Calculated formation energy, mean nearest-neighbour distance and density of crystals of space group Fm-3m

This table contains calculated formation energy, mean nearest-neighbour distance and density for 6 crystals of space group Fm-3m. Method: MACE-MPA-0. Program: MACE 0.3.16. Mean atomic masses are taken from the formulas, not from the calculations.

```
crystal    mean atomic mass (u)  formation energy (eV/atom)  mean nearest-neighbour distance (Å)  density (g/cm³)
Li3Au                     54.45                      -0.402                                2.728            5.782
Nb3Au                    118.92                       0.079                                2.864           10.920
Ba6GeSnO2                104.73                      -1.375                                2.949            5.379
NaGa3                     58.04                      -0.029                                2.982            4.719
Na2YAgBr6                 72.22                      -1.456                                3.032            3.357
Cs2TeI6                  128.31                      -1.004                                3.275            4.298
```

The mean nearest-neighbour distance is largest for Cs2TeI6 (3.275 Å) and smallest for Li3Au (2.728 Å). Where the mean nearest-neighbour distance is larger, the density is mostly lower. Against the trend, Nb3Au, although its mean nearest-neighbour distance (2.864 Å) is larger than that of Li3Au (2.728 Å), has a density of 10.920 g/cm³, which is higher than the 5.782 g/cm³ of Li3Au.